Density of states near the Fermi level and net spin moment per atom for a set of crystals that contain tungsten

Below you will find 6 crystals that contain tungsten, together with their density of states near the Fermi level and net spin moment per atom. These numbers were calculated using SIESTA 5.4.2 and LDA. A separate method, PBEsol, was used to relax the crystal structures before these calculations were run. Only the mean atomic mass column was not calculated in this way: it is taken from the formula.

| crystal | structure | DOS within 0.2 eV of the Fermi level (states/eV per atom) | mean atomic mass (u) | net moment per atom (μB) |
|---|---|---|---|---|
| Ba2FeWO6 | Fm-3m | 0.2 | 61.03 | 0.4 |
| VW4N5 | I4/m | 0.6 | 85.63 | 0.2 |
| Fe3W | Cu3Au type | 1.2 | 87.84 | 0.4 |
| Co3W3SiGe2 | P-62m | 1.3 | 100.18 | 0.1 |
| CoNiW4 | R-3m | 1.3 | 142.16 | 0.0 |
| CoW5 | Cmmm | 1.0 | 163.02 | 0.2 |

There is a tendency here: the higher the density of states near the Fermi level, the smaller the net spin moment per atom. It does not hold for every pair. Not every pair follows this. The net spin moment per atom of Fe3W (0.4 μB) is larger than that of VW4N5 (0.2 μB), even though Fe3W has a higher density of states near the Fermi level, 1.2 states/eV per atom against 0.6 states/eV per atom. Splitting the table in two is useful here: the 3 crystals that contain cobalt average 0.1 μB in net spin moment per atom, and the others average 0.3 μB.